The following table holds calculated values of the change in volume per atom, substitution energy, gap between filled and empty levels and distance to the site's neighbours for 6 zirconium-doped crystals. The calculations were done with rev-vdW-DF2 in VASP.

| crystal | crystal structure | defect | change in volume (%) | substitution energy (eV) | gap between filled and empty levels (eV) | mean distance to neighbours (Å) |
|---|---|---|---|---|---|---|
| TiSn2S6 | P-3m1 | Zr-doped, cell of 36 atoms | -0.112 | -2.94 | 0.348 | 2.5727 |
| SnBiSbTe4 | R3m | Zr-doped, cell of 28 atoms | -0.551 | -1.04 | 0.000 | 2.9563 |
| TiS3 | P2_1/m | Zr-doped, cell of 32 atoms | 1.734 | -0.83 | 0.352 | 2.6185 |
| Hf2Se3S | P3m1 | Zr-doped, cell of 24 atoms | 0.122 | -0.04 | 0.297 | 2.6869 |
| HfSnS4 | P3m1 | Zr-doped, cell of 24 atoms | 0.241 | 0.05 | 1.006 | 2.5698 |
| ScGe2SbTe5 | P3m1 | Zr-doped, cell of 36 atoms | -0.107 | 1.13 | 0.000 | 2.9455 |

- The change in volume per atom is largest for Zr-doped TiS3 (1.734 %) and smallest for Zr-doped SnBiSbTe4 (-0.551 %).
- Where the gap between filled and empty levels is larger, the change in volume per atom is mostly larger too.
- This does not hold for Zr-doped TiSn2S6 and Zr-doped Hf2Se3S. The gap between filled and empty levels of Zr-doped TiSn2S6 is larger (0.348 eV against 0.297 eV), but its change in volume per atom is smaller, at -0.112 % against 0.122 %.

The defect energies are for neutral defects, with atoms exchanged with the pure elements.